Calculated band gap and mean nearest-neighbour distance of crystals that contain oxygen

Calculated band gap and mean nearest-neighbour distance are given below for 16 crystals that contain oxygen. All values were obtained with PBE using the unnamed code.

| crystal | band gap (eV) | mean nearest-neighbour distance (Å) |
|---|---|---|
| NaAlO2 (P4_12_12) | 3.6 | 1.9105 |
| LiReO4 (Fd-3m) | 4.1 | 1.7982 |
| ScGaO3 (Cm) | 2.8 | 1.9410 |
| LuYAl6O12 (P1) | 3.9 | 1.8399 |
| CoNi3O6 (R3) | 0.0 | 1.9131 |
| SrBeO2 (Cmcm) | 3.6 | 1.9103 |
| LiBiO3 (R-3) | 1.2 | 2.1156 |
| Zn3Sn2O5 (Imm2) | 1.0 | 2.0231 |
| SiO2 (P4_12_12) | 5.5 | 1.6247 |
| Zn2SnO4 (Pbam) | 1.2 | 1.9764 |
| Li2TiMoO6 (P4/mmm) | 0.0 | 1.9904 |
| Na12In2CuAgO8 (Amm2) | 0.0 | 2.1797 |
| LiBiO3 (R-3c) | 0.6 | 1.9671 |
| GeSnO3 (R32) | 0.7 | 2.0350 |
| Zn6Al3GaO12 (Cm) | 1.5 | 1.9490 |
| SnO2 (P3_121) | 1.9 | 1.9679 |

In terms of mean nearest-neighbour distance, Na12In2CuAgO8 comes top with 2.1797 Å and SiO2 bottom with 1.6247 Å. On the whole, the mean nearest-neighbour distance tends to be smaller where the band gap is larger. The tendency does not hold for LiBiO3 (R-3) and CoNi3O6. Although LiBiO3 (R-3) has a larger band gap (1.2 eV, against 0.0 eV for CoNi3O6), its mean nearest-neighbour distance of 2.1156 Å is larger than the 1.9131 Å of CoNi3O6. Not all of these crystals need be possible to make. Calculations like these do not decide that, and some exist only on paper.